## Results for crystals that contain scandium: Debye temperature, longitudinal speed of sound and elastic constant C12

We calculated the Debye temperature, longitudinal speed of sound and elastic constant C12 of 11 crystals that contain scandium with SevenNet-l3i5+D3(BJ) in SevenNet 0.13.0. The table reports the results.

```
crystal            elastic Debye temperature (K)  longitudinal speed of sound (km/s)  C12 (GPa)
Sc2Te3 (R-3m)                              190.4                               3.032      12.74
La5ScO9 (R3)                               289.0                               4.510      99.79
ScZnTlO4 (R3m)                             350.2                               5.327     131.88
LaScFeBiO6 (R3)                            409.1                               4.665      66.96
La2YScO6 (R3)                              429.1                               5.868     125.78
LaY2ScO6 (R3)                              455.9                               6.284     129.93
LaSc2AlO6 (R3)                             581.4                               7.328     131.83
ScAlGa2O6 (R3)                             646.2                               7.885     170.10
Sc8AlGaN10 (R-3m)                          762.6                               8.953     139.68
YSc4N5 (R-3m)                              776.4                               8.881      97.87
ScAl3O6 (R3)                               854.5                               9.712     170.45
```

Crystals with a higher longitudinal speed of sound tend to have a higher elastic constant C12 as well. The tendency does not hold for YSc4N5 and ScZnTlO4. Although the longitudinal speed of sound is higher for YSc4N5, at 8.881 km/s compared with 5.327 km/s, its elastic constant C12 of 97.87 GPa is lower than the 131.88 GPa of ScZnTlO4.